The following table summarizes the densities of states near the Fermi level of 11 crystals that contain sulfur, as calculated with CP2K at the PBE level. The structures used here were obtained from a preceding relaxation with rev-vdW-DF2. The mean atomic mass was obtained from the formula and not from the calculations.

| crystal | structure | DOS within 0.2 eV of the Fermi level (states/eV per atom) | mean atomic mass (u) |
|---|---|---|---|
| FeReSe2S2 | P3m1 | 1.22 | 77 |
| PdReSe2S2 | P3m1 | 0.95 | 86 |
| Nb2TeSeS2 | P3m1 | 0.91 | 76 |
| Nb2SeS3 | P3m1 | 0.89 | 60 |
| TaReS4 | P-6m2 | 0.72 | 83 |
| TiReS4 | P-6m2 | 0.72 | 60 |
| MoSnS4 | C2/m | 0.40 | 57 |
| Re2Se3S | Cm | 0.38 | 107 |
| MgCu3S4 | P4mm | 0.34 | 43 |
| Hf2TeSeS2 | P3m1 | 0.33 | 105 |
| PdPtS4 | P2/m | 0.21 | 72 |

- For the crystals in the table, the density of states near the Fermi level gives no clear indication of the mean atomic mass.
- Averaged over the 6 crystals that contain selenium, the density of states near the Fermi level is 0.78 states/eV per atom. For the rest of the table, the average is 0.48 states/eV per atom.
- Of all entries, FeReSe2S2 shows the highest density of states near the Fermi level (1.22 states/eV per atom) and PdPtS4 the lowest (0.21 states/eV per atom).